Table of outward shift of the neighbours and maximum shift of a host atom for point defects in crystals that contain oxygen

The table below lists outward shift of the neighbours and maximum shift of a host atom for 15 point defects in crystals that contain oxygen, calculated with rigid-ion Morse in LAMMPS.

| crystal | crystal structure | defect | mean outward shift of neighbours (Å) | max. shift of a host atom (Å) |
|---|---|---|---|---|
| SiGeSn2O8 | I-4 | Si-on-Sn antisite (8-fold site), cell of 24 atoms | 0.0 | 0.342 |
| Mg3ZnO4 | R-3m | Zn-on-Mg antisite (site 2 of 2), cell of 32 atoms | 0.0 | 0.013 |
| MgZn2O3 | P6_3mc | Zn-on-Mg antisite, cell of 48 atoms | 0.0 | 0.022 |
| ScAlO3 | R32 | Sc-on-Al antisite, cell of 40 atoms | 0.1 | 0.141 |
| SiGe3O8 | P2/m | Si-on-Ge antisite (site 1 of 2), cell of 48 atoms | 0.0 | 0.046 |
| Si2GeSnO8 | Cmm2 | Ge-on-Si antisite (site 1 of 2), cell of 24 atoms | 0.0 | 0.045 |
| SiGeO4 | Cmmm | Ge-on-Si antisite, cell of 48 atoms | 0.0 | 0.047 |
| SiGe2SnO8 | C2/m | Si-on-Ge antisite, cell of 36 atoms | 0.0 | 0.065 |
| Mg2ZnO3 | Pmmm | Mg-on-Zn antisite, cell of 48 atoms | 0.0 | 0.016 |
| SnSiO4 | Cmmm | Si-on-Sn antisite, −1.5% biaxial strain in the (010) plane, cell of 24 atoms | -0.1 | 0.251 |
| GeSnO4 | Cmmm | Sn-on-Ge antisite, cell of 24 atoms | 0.1 | 0.107 |
| Mg4ZnO5 | R-3m | Mg-on-Zn antisite, cell of 40 atoms | 0.0 | 0.014 |
| Si3GeO8 | Cmmm | Ge-on-Si antisite (site 2 of 2), cell of 24 atoms | 0.0 | 0.049 |
| MgZnO2 | P-4m2 | Mg-on-Zn antisite, cell of 64 atoms | 0.0 | 0.025 |
| Mg3Zn2O5 | C2/m | Mg-on-Zn antisite, cell of 30 atoms | 0.0 | 0.017 |

The data show no consistent pattern between maximum shift of a host atom and outward shift of the neighbours. Values of maximum shift of a host atom range from 0.013 Å for the Zn-on-Mg antisite in Mg3ZnO4 to 0.342 Å for the Si-on-Sn antisite in SiGeSn2O8.